For 11 arsenic interstitials, the maximum shift of a host atom and defect formation energy were calculated with r2SCAN in VASP 6.6.1. The values are collected in the following table.

```json
[
  {"crystal": "In3AsP2", "crystal structure": "Pmm2", "defect": "As interstitial, cell of 25 atoms", "max. shift of a host atom (Å)": 1.4, "defect formation energy (eV)": 3.123},
  {"crystal": "InAs", "crystal structure": "wurtzite", "defect": "As interstitial, cell of 37 atoms", "max. shift of a host atom (Å)": 1.4, "defect formation energy (eV)": 2.572},
  {"crystal": "GaInAs2", "crystal structure": "P3m1", "defect": "As interstitial, cell of 37 atoms", "max. shift of a host atom (Å)": 1.3, "defect formation energy (eV)": 2.406},
  {"crystal": "GaAs", "crystal structure": "R-3m", "defect": "As interstitial, cell of 29 atoms", "max. shift of a host atom (Å)": 1.3, "defect formation energy (eV)": 3.005},
  {"crystal": "B6AsP5", "crystal structure": "Cm", "defect": "As interstitial, cell of 25 atoms", "max. shift of a host atom (Å)": 1.2, "defect formation energy (eV)": 9.151},
  {"crystal": "In5Sb2AsP2", "crystal structure": "Cm", "defect": "As interstitial, cell of 31 atoms", "max. shift of a host atom (Å)": 1.2, "defect formation energy (eV)": 2.312},
  {"crystal": "YCuAs2", "crystal structure": "P4/nmm", "defect": "As interstitial, cell of 33 atoms", "max. shift of a host atom (Å)": 1.2, "defect formation energy (eV)": 3.212},
  {"crystal": "BAs", "crystal structure": "zinc blende", "defect": "As interstitial, cell of 33 atoms", "max. shift of a host atom (Å)": 1.1, "defect formation energy (eV)": 8.173},
  {"crystal": "AlGaAsP", "crystal structure": "P3m1", "defect": "As interstitial, cell of 37 atoms", "max. shift of a host atom (Å)": 1.1, "defect formation energy (eV)": 3.314},
  {"crystal": "Ag3As", "crystal structure": "P6_3/mmc", "defect": "As interstitial, cell of 25 atoms", "max. shift of a host atom (Å)": 0.8, "defect formation energy (eV)": 1.454},
  {"crystal": "Sb2AsS2", "crystal structure": "C2/m", "defect": "As interstitial, cell of 31 atoms", "max. shift of a host atom (Å)": 0.8, "defect formation energy (eV)": 2.438}
]
```

Knowing the maximum shift of a host atom of a crystal in this table gives no clear indication of its defect formation energy. The defects are neutral, and their energies refer to atoms exchanged with the pure elements.